**Computed values for crystals that contain oxygen: minimum direct gap and effective hole mass**

Below, the minimum direct gap and effective hole mass of 8 crystals that contain oxygen are shown. These values were obtained from r2SCAN+rVV10 calculations in VASP. A separate method, PBEsol, was used earlier to relax the structures. The mean atomic mass is fixed by the formula. It is not obtained from the calculations. These results do not establish that all of the crystals can be made. Some exist only on paper.

| crystal | structure | mean atomic mass (u) | minimum direct gap (eV) | hole mass (mₑ) |
|---|---|---|---|---|
| La3TaO7 | C222_1 | 64.5 | 4.2 | 1.978 |
| LaLuMgO4 | I4mm | 57.5 | 3.5 | 2.476 |
| Y3TaO7 | C222_1 | 50.9 | 4.3 | 1.888 |
| HfTiO4 | I-4m2 | 48.4 | 2.9 | 2.485 |
| ZrSO | P2_13 | 46.4 | 3.5 | 0.645 |
| ZrHfGe2O8 | I-4m2 | 45.2 | 5.0 | 2.332 |
| AlInO3 | R3c | 38.0 | 3.1 | 2.780 |
| Sc2ZnGeO6 | I4/m | 32.4 | 2.2 | 0.968 |

At the top of the range in effective hole mass stands AlInO3, with 2.780 mₑ. At the bottom stands ZrSO, with 0.645 mₑ. No clear tendency links the effective hole mass to the minimum direct gap in these data.